In this example we consider 10 films with (11-20) faces. For each of them the band gap, electron affinity and ionisation energy were calculated at the PBE level using GPAW 26.7.0, and the results are collected in the following table. These calculations start from crystal structures that had been relaxed with PBEsol.

```
crystal         crystal structure    film  band gap (eV)  electron affinity (eV)  ionisation energy (eV)
BaAg2S2(11-20)              P-3m1   4.3 Å           1.36                     2.5                     3.9
Pb2SeS(11-20)                P3m1   5.0 Å           1.73                     2.6                     4.3
ScAlO3(11-20)                 R3c   7.6 Å           3.69                     2.9                     6.6
Zn2TeS(11-20)                P3m1   6.1 Å           2.23                     3.4                     5.6
MgZnO2(11-20)                P3m1   9.8 Å           2.13                     3.6                     5.7
Zn2TeSe(11-20)               P3m1  10.3 Å           1.71                     3.6                     5.3
AlGaSbP(11-20)               P3m1   4.1 Å           1.61                     3.7                     5.3
ScCuS2(11-20)                P3m1   3.7 Å           1.60                     3.7                     5.3
Ag2IBr(11-20)                 R3m   8.9 Å           1.76                     4.1                     5.9
InAlN2(11-20)                P3m1   6.6 Å           1.21                     4.2                     5.4
```

Among these crystals, the band gap is largest for ScAlO3(11-20) and smallest for InAlN2(11-20), with values of 3.69 eV and 1.21 eV respectively. When we compare band gap and ionisation energy, we find that the two tend to rise together: a larger band gap mostly goes with a higher ionisation energy. Not every crystal fits this picture. For Pb2SeS(11-20) the band gap is 1.73 eV, which is larger than the 1.21 eV of InAlN2(11-20), but for InAlN2(11-20) the ionisation energy is 5.4 eV, and that of Pb2SeS(11-20), 4.3 eV, is lower. A further exception concerns Zn2TeS(11-20) and Ag2IBr(11-20): Zn2TeS(11-20) has the larger band gap (2.23 eV against 1.76 eV), yet its ionisation energy is lower than that of Ag2IBr(11-20) (5.6 eV against 5.9 eV). Compare Pb2SeS(11-20) with Ag2IBr(11-20). With a band gap of 1.73 eV and 1.76 eV respectively, they are very close in this respect, whereas the ionisation energy is 4.3 eV for Pb2SeS(11-20) and 5.9 eV for Ag2IBr(11-20).